# Crystals of space group Pm: minimum direct gaps

Calculations with MS2, run in VASP, supplied the minimum direct gaps of the 9 crystals of space group Pm collected in the table below. The structures themselves were not optimized in this step but had already been relaxed with PBEsol. The mean atomic mass shown alongside follows from the formula alone and is not a calculated result.

| crystal | minimum direct gap (eV) | mean atomic mass (u) |
|---|---|---|
| AlGa3As3P | 1.519 | 61 |
| Sn4TeSeS2 | 0.681 | 93 |
| AlGaIn6As8 | 0.207 | 87 |
| BaSrTi2O6 | 2.606 | 42 |
| MgCd3Sn2O8 | 1.156 | 52 |
| In4SeS3 | 1.685 | 79 |
| Si2GeN4 | 4.040 | 26 |
| AlGaIn6P8 | 1.221 | 65 |
| AlGa2BN4 | 2.739 | 29 |

As a rule, crystals with a higher mean atomic mass here have a smaller minimum direct gap, though the pattern is not without exceptions. In4SeS3 and MgCd3Sn2O8 go against the tendency: In4SeS3 has the higher mean atomic mass of the two (79 u against 52 u), while its minimum direct gap is larger (1.685 eV against 1.156 eV). At one end of the range stands Si2GeN4, whose minimum direct gap of 4.040 eV is the largest here. At the other end is AlGaIn6As8, with 0.207 eV. A mean minimum direct gap of 1.038 eV for the 3 crystals that contain indium stands against 2.123 eV for all the others. Whether all of these crystals can be produced is a question such calculations leave open. Some of them are, for now, purely hypothetical.